## Maximum atomic spin moments of crystals of three elements

Given below are maximum atomic spin moments of 6 crystals of three elements, as calculated with HSE06 using the unnamed code. A separate PBEsol relaxation preceded these calculations. The mean atomic mass column is fixed by composition and is not a result of the calculations.

| crystal | max. spin moment of an atom (μB) | mean atomic mass (u) |
|---|---|---|
| ZrVN2 (P-3m1) | 1.2 | 42.55 |
| SrRuO3 (I4/mcm) | 1.1 | 47.34 |
| In2CuO4 (spinel) | 0.6 | 51.03 |
| ErNbO4 (I-4m2) | 3.0 | 54.03 |
| Cs4Cr2S5 (Cm) | 2.6 | 72.36 |
| ErNiSb (half-Heusler) | 3.0 | 115.90 |

A higher mean atomic mass mostly goes with a larger maximum atomic spin moment here. Compare In2CuO4 (mean atomic mass 51.03 u, maximum atomic spin moment 0.6 μB) with ZrVN2 (mean atomic mass 42.55 u, maximum atomic spin moment 1.2 μB). In2CuO4 has the higher mean atomic mass, yet the smaller maximum atomic spin moment.